### Crystals of space group Cmmm: volume per atom and density

For this comparison I took 9 crystals of space group Cmmm and calculated their volume per atom and density with r2SCAN, using VASP. I include the mean atomic mass for reference. It depends only on the formula.

<table>
<tr><th>crystal</th><th>volume per atom (Å³)</th><th>mean atomic mass (u)</th><th>density (g/cm³)</th></tr>
<tr><td>SrCaZr2O6</td><td>13.6</td><td>40.61</td><td>4.95</td></tr>
<tr><td>Al4Sb3P</td><td>20.3</td><td>63.02</td><td>5.15</td></tr>
<tr><td>Sr3HfNb2O9</td><td>13.4</td><td>51.41</td><td>6.37</td></tr>
<tr><td>RuGeO4</td><td>10.0</td><td>39.62</td><td>6.56</td></tr>
<tr><td>AgSn3</td><td>24.7</td><td>116.00</td><td>7.80</td></tr>
<tr><td>In2Ag9Au</td><td>18.0</td><td>116.45</td><td>10.71</td></tr>
<tr><td>Al6CuPt3Ir2</td><td>13.8</td><td>99.59</td><td>11.95</td></tr>
<tr><td>HfTa7N8</td><td>10.8</td><td>97.32</td><td>14.96</td></tr>
<tr><td>PtIr7</td><td>14.4</td><td>192.58</td><td>22.19</td></tr>
</table>

Crystals with a higher density mostly turn out to have a higher mean atomic mass as well. RuGeO4 and Al4Sb3P break the pattern. With 6.56 g/cm³, RuGeO4 has the higher density (against 5.15 g/cm³ for Al4Sb3P), while its mean atomic mass of 39.62 u is lower than the 63.02 u of Al4Sb3P.

It may seem surprising that Al4Sb3P, with its heavier atoms, is the less dense of the two. The explanation is the space each atom occupies, 20.3 Å³ for Al4Sb3P against 10.0 Å³ for RuGeO4. Because density is mean atomic mass over volume per atom, the larger volume outweighs the heavier mass. I found another exception in HfTa7N8 and AgSn3. Although HfTa7N8 has the higher density of the two, 14.96 g/cm³ versus 7.80 g/cm³, its mean atomic mass is lower: 97.32 u against 116.00 u for AgSn3. The atoms of AgSn3 are heavier on average, yet it is less dense than HfTa7N8. The reason is that they take up more room: 24.7 Å³ per atom against 10.8 Å³. Density is the mean atomic mass divided by the volume per atom, so the extra volume more than cancels the extra mass. PtIr7 has the highest density here (22.19 g/cm³), while SrCaZr2O6 sits at the other end with 4.95 g/cm³.